UPET 0.3.1 calculations at the PET-OMat-S level were carried out for 12 crystals of space group Cm that contain tin, and the resulting transverse speed of sound and Poisson's ratio are tabulated below.

\begin{tabular}{lrr}
\hline
crystal & transverse speed of sound (km/s) & Poisson's ratio \\
\hline
Li2AlGa2Sn & 2.063 & 0.317 \\
Au3SiSn3 & 1.137 & 0.406 \\
Si7Sn5 & 2.835 & 0.251 \\
Si8Ge2SnC & 3.851 & 0.242 \\
Si5GeSnC5 & 5.221 & 0.204 \\
Si3Ge3Sn2 & 2.849 & 0.238 \\
Ge2Sn2Te3Se & 1.682 & 0.258 \\
Si5Ge5SnC & 3.509 & 0.223 \\
Ag2HgSnSe2S2 & 1.584 & 0.356 \\
Si2GeSn5 & 2.378 & 0.238 \\
Sn2Pb3Se3S2 & 1.517 & 0.311 \\
Ga3Sn & 1.766 & 0.311 \\
\hline
\end{tabular}

The Poisson's ratio ranges from 0.204 for Si5GeSnC5 to 0.406 for Au3SiSn3. Where the Poisson's ratio is higher, the transverse speed of sound is, as a rule, lower. An exception is formed by Li2AlGa2Sn and Ge2Sn2Te3Se: the Poisson's ratio of Li2AlGa2Sn (0.317) is higher than that of Ge2Sn2Te3Se (0.258), yet its transverse speed of sound (2.063 km/s) is higher than that of Ge2Sn2Te3Se (1.682 km/s). A mean Poisson's ratio of 0.234 is found for the 6 crystals that contain germanium, compared with 0.325 for the remainder.